The table lists surface energy, work function and density of states near the Fermi level for 7 films with (010) faces that contain molybdenum. We compute every value with PBE, running Quantum ESPRESSO.

| crystal | crystal structure | film | surface energy (J/m²) | work function (eV) | DOS within 0.2 eV of the Fermi level (states/eV per atom) |
|---|---|---|---|---|---|
| HfMo(010) | Cmmm | 7.4 Å | 1.7 | 4.272 | 1.305 |
| W2Mo(010) | Fmmm | 11.3 Å | 3.1 | 4.672 | 0.727 |
| MoSi2C3(010) | Imm2 | 14.5 Å | 1.5 | 5.209 | 0.376 |
| W3MoSi8(010) | Cmmm | 11.8 Å | 2.5 | 4.479 | 0.486 |
| MoP2(010) | Cmc2_1 | 22.5 Å | 1.3 | 4.803 | 0.226 |
| Nb2WMo2(010) | Fmm2 | 4.6 Å | 2.6 | 4.474 | 1.133 |
| Nb2WMo(010) | Cmm2 | 9.2 Å | 2.6 | 4.547 | 0.914 |

MoSi2C3(010) has the largest work function in the table, 5.209 eV, and HfMo(010) has the smallest, 4.272 eV. If we compare any two crystals, the one with the larger work function most often has the lower density of states near the Fermi level.

Compare W2Mo(010) with W3MoSi8(010). With 4.672 eV against 4.479 eV, W2Mo(010) has the larger work function, yet its density of states near the Fermi level of 0.727 states/eV per atom comes out higher than the 0.486 states/eV per atom we find for W3MoSi8(010). W3MoSi8(010) and Nb2WMo2(010) have almost the same work function, 4.479 eV and 4.474 eV, but their density of states near the Fermi level differs clearly: 0.486 states/eV per atom against 1.133 states/eV per atom.